# A computational survey of distance to the site's neighbours and change in volume per atom in point defects in crystals that contain yttrium

Here I report calculated distance to the site's neighbours and change in volume per atom for 17 point defects in crystals that contain yttrium. All values come from SevenNet-0 calculations carried out in SevenNet.

| crystal | crystal structure | defect | mean distance to neighbours (Å) | change in volume (%) |
|---|---|---|---|---|
| La3Y | P6_3/mmc | Sr-doped, cell of 24 atoms | 3.834 | 2.1 |
| LuYO2F2 | R3m | Cl-doped, cell of 24 atoms | 2.919 | 12.6 |
| Na3CaYSe4 | P-43m | Lu-doped, cell of 36 atoms | 2.753 | −0.7 |
| Y2ScInN4 | Pmmm | O-doped, cell of 32 atoms | 2.490 | 0.8 |
| YRu2Si2 | I4/mmm | Ge-doped, cell of 25 atoms | 2.475 | 0.8 |
| YN | rock salt | C-doped, cell of 32 atoms | 2.461 | 0.7 |
| YCo5 | P6/mmm | 6.67% Cu | 2.460 | 0.2 |
| Y2Sc3N5 | C2/m | O-doped, cell of 30 atoms | 2.394 | −0.2 |
| YSc2InN4 | Pmmm | O-doped, cell of 32 atoms | 2.382 | 0.0 |
| Y2Sc5InN8 | C222 | 20% Ti | 2.220 | −2.3 |
| YSc5N6 | P-3m1 | Ti-doped, cell of 36 atoms | 2.181 | −1.2 |
| YAlO3 | R32 | 2.38% N | 2.063 | 0.4 |
| YScTa2O8 | P2 | Nb-doped, cell of 24 atoms | 2.037 | 0.1 |
| YVO4 | I4_1/a | Hf-doped, cell of 24 atoms | 1.974 | 2.4 |
| YNbO4 | P2/c | 6.25% N | 1.967 | 0.5 |
| YB2 | P6/mmm | 25% C | 1.856 | −6.1 |
| YAl3B4O12 | R32 | Ga-doped, cell of 40 atoms | 1.764 | 2.8 |

I find the largest change in volume per atom for Cl-doped LuYO2F2 and the smallest for YB2 with 25% C, at 12.6 % and −6.1 % respectively. I find no clear relation between the distance to the site's neighbours and the change in volume per atom in this set. I find a mean change in volume per atom of 3.1 % for the 6 crystals that contain oxygen, and of −0.5 % for all others.